Calculations with r2SCAN in VASP 6.6.1 yielded the effective hole mass and c-axis phonon-limited electron mobility at 300 K of 11 crystals of space group P3m1, which are listed below. The mobility also draws on other calculations: HSE06 bands from VASP, and GGA electron–phonon couplings from Quantum ESPRESSO.

```
crystal,hole mass (mₑ),c-axis phonon-limited electron mobility at 300 K (cm²/(V s))
Al2InAs3,0.2,3401.08
MgCdSnS3,0.6,162.26
AlGa2P3,0.3,327.46
Sc2AlGaN4,3.6,221.85
AlGa2As3,0.2,5174.84
Zn2BeSeS2,0.4,459.82
Al2BAsP2,0.3,354.74
Sc2AlInN4,0.6,228.97
AlGaTlP3,0.2,1877.93
Al2InAsP2,0.3,287.02
YAgS2,1.0,11.52
```

Of all entries, AlGa2As3 shows the highest c-axis phonon-limited electron mobility at 300 K, 5174.84 cm²/(V s), and YAgS2 the lowest, 11.52 cm²/(V s). As a rule, though not without exceptions, crystals whose effective hole mass is larger have a lower c-axis phonon-limited electron mobility at 300 K. Not all crystals follow this pattern. The effective hole mass is larger for Zn2BeSeS2 (0.4 mₑ) than for AlGa2P3 (0.3 mₑ), whereas the c-axis phonon-limited electron mobility at 300 K of Zn2BeSeS2 (459.82 cm²/(V s)) is higher than that of AlGa2P3 (327.46 cm²/(V s)). Those 4 crystals that contain arsenic show a mean c-axis phonon-limited electron mobility at 300 K of 2304.42 cm²/(V s), whereas the others show 469.97 cm²/(V s).